Results for crystals of space group P4mm: volume per atom and density

The following table gives 20 crystals of space group P4mm together with their volume per atom and density, as obtained from PBE calculations run in the unnamed code. The mean atomic mass, by contrast, is not a result of the calculations. It can be found from the formula.

| crystal | volume per atom (Å³) | density (g/cm³) | mean atomic mass (u) |
|---|---|---|---|
| Os2ReAs3 | 22.7 | 9.7 | 131.9 |
| LiHf3Si | 24.5 | 7.7 | 114.1 |
| HfCuSi3 | 16.6 | 6.5 | 65.3 |
| Hg3SI | 39.5 | 6.4 | 152.1 |
| GeSn2O3 | 17.6 | 5.6 | 59.7 |
| Ba5HfO2 | 34.4 | 5.4 | 112.1 |
| Zn2CdO3 | 15.1 | 5.3 | 48.5 |
| Mn2Te3S | 27.4 | 5.3 | 87.5 |
| Ga2Sn2O3 | 20.0 | 5.0 | 60.7 |
| La3N | 37.0 | 4.8 | 107.7 |
| Sc2GeSe | 21.1 | 4.8 | 60.4 |
| CsVCoN3 | 17.1 | 4.6 | 47.5 |
| CsI | 50.8 | 4.2 | 129.9 |
| ScHfS3 | 25.4 | 4.2 | 63.9 |
| Mg3Te2O | 23.5 | 4.0 | 57.4 |
| ZrInF3 | 22.6 | 3.9 | 52.6 |
| Si5Ge2 | 17.6 | 3.9 | 40.8 |
| Be3TeO2 | 13.7 | 3.8 | 31.1 |
| Sr2Ca | 52.5 | 2.3 | 71.8 |
| AlH7 | 12.2 | 0.6 | 4.3 |

A larger volume per atom and a higher mean atomic mass tend to go together in these crystals, even if not every crystal fits the pattern. Not every pair follows this pattern. Compare ZrInF3 and HfCuSi3: ZrInF3 has the larger volume per atom, 22.6 Å³ to 16.6 Å³, and still its mean atomic mass, 52.6 u, is lower than the 65.3 u of HfCuSi3. Another exception is found with Sr2Ca and Os2ReAs3. Sr2Ca has the larger volume per atom of the two (52.5 Å³ against 22.7 Å³), yet its mean atomic mass is lower than that of Os2ReAs3 (71.8 u against 131.9 u). Compare Os2ReAs3 and ZrInF3. Their volume per atom is very similar, 22.7 Å³ against 22.6 Å³, while the mean atomic mass is 131.9 u for Os2ReAs3 and 52.6 u for ZrInF3. Sr2Ca stands out with the largest volume per atom in the table (52.5 Å³), while the smallest volume per atom belongs to AlH7 (12.2 Å³).